Listed below are 6 crystals that contain titanium together with their volume per atom, density of states near the Fermi level and Fermi velocity, as calculated in Quantum ESPRESSO at the PBE level.

<table>
<tr><th>crystal</th><th>structure</th><th>volume per atom (Å³)</th><th>DOS within 0.2 eV of the Fermi level (states/eV per atom)</th><th>mean Fermi velocity (×10⁵ m/s)</th></tr>
<tr><td>TiFeNiPt</td><td>Pmmm</td><td>13.22</td><td>0.5</td><td>3.2</td></tr>
<tr><td>TiNbC2</td><td>P-6m2</td><td>11.25</td><td>0.7</td><td>2.8</td></tr>
<tr><td>TiNbCo2</td><td>P4/mmm</td><td>13.50</td><td>0.7</td><td>3.1</td></tr>
<tr><td>TiW</td><td>Imma</td><td>16.30</td><td>1.2</td><td>3.4</td></tr>
<tr><td>TiAu</td><td>CsCl type</td><td>17.33</td><td>1.8</td><td>2.5</td></tr>
<tr><td>TiTa</td><td>Cmmm</td><td>17.67</td><td>1.8</td><td>3.5</td></tr>
</table>

The volume per atom ranges from 11.25 Å³ for TiNbC2 up to 17.67 Å³ for TiTa. As a general trend, a crystal with a higher density of states near the Fermi level tends to have a larger volume per atom too. One case running against this is TiNbC2, whose density of states near the Fermi level (0.7 states/eV per atom) exceeds that of TiFeNiPt (0.5 states/eV per atom) while its volume per atom (11.25 Å³) is smaller than that of TiFeNiPt (13.22 Å³).